Calculated mean nearest-neighbour distance and formation energy for crystals of space group P-3m1

For 13 crystals of space group P-3m1, the mean nearest-neighbour distance and formation energy were computed at the PBE+D3(BJ) level with GPAW. The table gives the results. No calculation was needed for the mean atomic mass, which follows from the formula.

\begin{tabular}{lrrr}
\hline
crystal & mean nearest-neighbour distance (Å) & formation energy (eV/atom) & mean atomic mass (u) \\
\hline
ZrTe2O8 & 1.83 & -1.4512 & 43.13 \\
B2SbAs3 & 2.10 & 0.2323 & 61.36 \\
Ge2P2Te & 2.44 & 0.0969 & 66.96 \\
TaSn2S6 & 2.54 & -0.7187 & 67.86 \\
NbSeS & 2.50 & -1.0190 & 67.98 \\
AsSe & 2.64 & -0.1048 & 76.95 \\
VSn2Se6 & 2.65 & -0.4118 & 84.69 \\
In4Se3S & 2.62 & -0.5114 & 91.03 \\
VPt3Se8 & 2.52 & -0.3912 & 105.66 \\
Zn2Sb2Te5 & 2.90 & -0.1533 & 112.48 \\
Cd2Sb2Te5 & 2.99 & -0.2010 & 122.93 \\
Hf3Nb2Te10 & 2.83 & -0.6419 & 133.15 \\
Hg2Sb2Te5 & 3.02 & -0.1079 & 142.52 \\
\hline
\end{tabular}

No crystal in the table exceeds the mean nearest-neighbour distance of Hg2Sb2Te5, and none falls below that of ZrTe2O8. As the mean nearest-neighbour distance grows, the mean atomic mass tends to grow with it, though not in every case. AsSe and VPt3Se8 go against this tendency. AsSe has the larger mean nearest-neighbour distance (2.64 Å against 2.52 Å), yet its mean atomic mass, 76.95 u, is lower than that of VPt3Se8, 105.66 u. The mean nearest-neighbour distance increases throughout the series Zn2Sb2Te5 2.90 Å, Cd2Sb2Te5 2.99 Å, Hg2Sb2Te5 3.02 Å, in which only one element changes down a group.